This table collects PET-OMAD-S results for the density, minimum optical phonon frequency and elastic constant C12 of 13 crystals that contain carbon. I performed the calculations with UPET 0.3.1.

\begin{tabular}{lrrr}
\hline
crystal & density (g/cm³) & min. optical phonon at Γ (cm⁻¹) & C12 (GPa) \\
\hline
Ta2SiC (P4/mmm) & 12.097 & -109.7 & 221.57 \\
Ta3Nb2C5 (R3m) & 10.246 & 62.7 & 364.29 \\
NbWSiC (R3m) & 9.883 & 124.1 & 146.60 \\
VWCO (P3m1) & 9.550 & 66.3 & 205.16 \\
YTaC2 (R-3m) & 9.517 & 145.5 & 117.54 \\
Zr3CN (R3c) & 6.847 & 135.9 & 92.73 \\
ZrVC2 (P4/mmm) & 6.370 & 228.9 & 184.94 \\
TaSi3Ge3C (P3m1) & 5.549 & 51.1 & 85.23 \\
Ti2VC2N (P-3m1) & 5.515 & 197.5 & 151.51 \\
Ti3V3Al2C4 (P3m1) & 4.812 & 79.5 & 89.87 \\
GaCN2 (P6\_3/mmc) & 4.193 & 76.2 & 18.75 \\
Si7C (P3m1) & 2.484 & 79.6 & 59.79 \\
Li2BC2 (I4/mmm) & 1.696 & 280.8 & 111.50 \\
\hline
\end{tabular}

As a rule, though not without exceptions, the crystals with a higher density are also those whose elastic constant C12 is higher. An exception is found for Zr3CN and Ti2VC2N: the density of Zr3CN is higher (6.847 g/cm³ against 5.515 g/cm³), yet its elastic constant C12 is lower (92.73 GPa against 151.51 GPa). The tendency fails as well for TaSi3Ge3C against Li2BC2: the density is higher for TaSi3Ge3C (5.549 g/cm³ vs. 1.696 g/cm³), but the elastic constant C12 of TaSi3Ge3C is lower (85.23 GPa vs. 111.50 GPa). I find a mean elastic constant C12 of 197.16 GPa for the 4 crystals that contain tantalum, and of 117.87 GPa for all others. I report imaginary phonon frequencies in this table as negative numbers. Any such value means that the structure is not stable in the given form.